**Results for crystals that contain tungsten: band gaps**

The following table lists 9 crystals that contain tungsten together with their band gaps, values that were obtained from LDA calculations carried out in SIESTA 5.4.2. Before these calculations were carried out, the crystal structures had been relaxed with a different method, r2SCAN+rVV10. Unlike the other columns, the mean atomic mass is not calculated but simply follows from the formula of each crystal.

```
crystal,structure,band gap (eV),mean atomic mass (u)
Re2W2Te7Se,P3m1,0.00,142.7
TaW3Te4Se4,P3m1,0.00,129.9
NbWMo2Se8,P-6m2,0.00,91.7
TaW2Se4S2,P3m1,0.00,103.2
WMo3Te8,Imm2,0.76,124.4
W4Te7Se,Pm,0.78,142.3
W2TeSe3,P3m1,0.79,122.0
W3MoTe8,Imm2,0.81,139.0
W4TeS7,R3m,1.02,90.6
```

No clear relation between the band gap and the mean atomic mass emerges from these results. The mean band gap is 0.26 eV among the 6 crystals that contain selenium and 0.86 eV among those that do not.